This table gives calculated values, not measured ones: the elastic constant C12, Young's modulus, elastic constant C11 and Poisson's ratio of 17 crystals of space group P6/mmm, obtained with PBEsol in Quantum ESPRESSO 7.5.

| crystal | C12 (GPa) | Young's modulus (GPa) | C11 (GPa) | Poisson's ratio |
|---|---|---|---|---|
| YRu3B2 | 192 | 297.98 | 381.9 | 0.295 |
| MnB2 | 178 | 456.28 | 641.3 | 0.231 |
| LaRu3B2 | 175 | 272.13 | 374.7 | 0.302 |
| YCu5 | 93 | 139.44 | 192.7 | 0.323 |
| WO3 | 92 | 289.69 | 390.1 | 0.241 |
| LaCu2 | 88 | 55.48 | 120.0 | 0.380 |
| LaCu5 | 87 | 100.01 | 164.1 | 0.358 |
| BaPd5 | 87 | 131.17 | 166.6 | 0.322 |
| LaAl3Pd2 | 68 | 149.03 | 181.2 | 0.285 |
| Mg3TiB8 | 57 | 351.79 | 479.8 | 0.167 |
| LaAl3Ag2 | 55 | 137.19 | 155.5 | 0.254 |
| YGa2 | 55 | 142.79 | 192.2 | 0.210 |
| LaHg2 | 54 | 76.75 | 138.2 | 0.296 |
| SrZn5 | 47 | 97.32 | 101.3 | 0.261 |
| LaGa2 | 42 | 135.07 | 165.3 | 0.196 |
| WSe3 | 32 | 80.28 | 127.1 | 0.282 |
| NaZn2 | 23 | 57.15 | 90.4 | 0.254 |

LaCu2 marks the lower end of the Young's modulus values with 55.48 GPa, and MnB2 the upper end with 456.28 GPa. A higher elastic constant C11 tends to go with a higher Young's modulus in this table.

The tendency does not hold between YCu5 and LaAl3Pd2: the elastic constant C11 is 192.7 GPa for YCu5 and 181.2 GPa for LaAl3Pd2, but the Young's modulus is 139.44 GPa for YCu5 and 149.03 GPa for LaAl3Pd2, so YCu5 has the lower Young's modulus. BaPd5 and LaAl3Ag2 also depart from the tendency: BaPd5 has the higher elastic constant C11 (166.6 GPa against 155.5 GPa), yet its Young's modulus is lower (131.17 GPa against 137.19 GPa). Among the 4 crystals that contain boron, the mean Young's modulus is 344.55 GPa, against 122.41 GPa for all other entries.